For 6 crystals of space group P-3m1, minimum optical phonon frequency, maximum zone-centre phonon frequency without LO shift and mean nearest-neighbour distance were calculated with PBEsol, using GPAW 26.7.0. The table gives the results.

\begin{tabular}{lrrr}
\hline
crystal & min. optical phonon at Γ (cm⁻¹) & max. phonon at Γ, no LO shift (cm⁻¹) & mean nearest-neighbour distance (Å) \\
\hline
Pb3Te2Se & 42.7 & 129.50 & 3.137 \\
AlInAs2 & 88.0 & 250.90 & 2.689 \\
Cu3Pt2 & 96.8 & 261.11 & 2.468 \\
GaAlAs2 & 105.2 & 261.13 & 2.638 \\
TaMoN2 & 172.7 & 606.93 & 2.184 \\
CrMoC2 & 250.3 & 734.62 & 2.083 \\
\hline
\end{tabular}

Pb3Te2Se has the largest mean nearest-neighbour distance in the table, 3.137 Å. CrMoC2 has the smallest, 2.083 Å. Sorting by minimum optical phonon frequency brings out an inverse trend. A higher minimum optical phonon frequency generally means a smaller mean nearest-neighbour distance. GaAlAs2 and Cu3Pt2 go against this. GaAlAs2 has the higher minimum optical phonon frequency (105.2 cm⁻¹ against 96.8 cm⁻¹), yet its mean nearest-neighbour distance is larger: 2.638 Å against 2.468 Å.